The table below lists the formation energy and density of states near the Fermi level of 8 crystals that contain boron, calculated with PBE in GPAW 26.7.0. The mean atomic mass is not a calculated result but follows directly from the chemical formula. From calculations alone, it cannot be told whether all of these crystals can be made, and a number of them exist only on paper.

```
crystal           formation energy (eV/atom)  mean atomic mass (u)  DOS within 0.2 eV of the Fermi level (states/eV per atom)
LiHgB2C2 (P-3m1)                        0.00                    42                                                       0.23
ScNbIr6B (F-43m)                       −0.66                   145                                                       0.40
FeCoNi2B2 (Fmm2)                       −0.24                    42                                                       0.89
BP (rock salt)                          0.64                    21                                                       0.38
In3Pt3BC (Amm2)                         0.26                   119                                                       0.43
Fe2CoNiB2 (Fmm2)                       −0.24                    42                                                       0.93
LiZnB2 (P-6m2)                          0.13                    23                                                       0.15
ScTiIr6B (F-43m)                       −0.72                   140                                                       0.34
```

A higher mean atomic mass tends to go with a lower formation energy, although the relation is not strict. Compared with LiHgB2C2, In3Pt3BC has a higher mean atomic mass (119 u versus 42 u) but a higher formation energy (0.26 eV/atom versus 0.00 eV/atom), contrary to the general pattern. Of the crystals listed, BP has the highest formation energy, at 0.64 eV/atom, and ScTiIr6B has the lowest, at −0.72 eV/atom.